**Table of lattice parameter c and lattice parameter b: crystals of space group Pc that contain selenium**

This table collects 7 crystals of space group Pc that contain selenium. Their lattice parameter c and lattice parameter b were calculated with MACE 0.3.16 at the MACE-MPA-0 level. Mean atomic masses are taken from the formulas and are not part of the calculated output.

```
crystal   c (Å)  mean atomic mass (u)  b (Å)
ZrVSe4    6.300                 76.34  6.545
SnSeS     6.743                 76.58  8.379
VMoSe4    6.387                 77.13  6.279
HfTiSe4   6.363                 90.37  6.636
HfVSe4    6.324                 90.89  6.501
ZrHfSe4   6.537                 97.60  6.775
InAgTeSe  7.716                107.32  9.070
```

- Looking at lattice parameter c and lattice parameter b side by side, most crystals with a larger lattice parameter c also show a larger lattice parameter b.
- One exception is VMoSe4. Its lattice parameter c is larger than that of ZrVSe4 (6.387 Å against 6.300 Å), yet its lattice parameter b is smaller (6.279 Å against 6.545 Å).
- Among the crystals in the table, InAgTeSe has the largest lattice parameter b at 9.070 Å, and VMoSe4 has the smallest at 6.279 Å.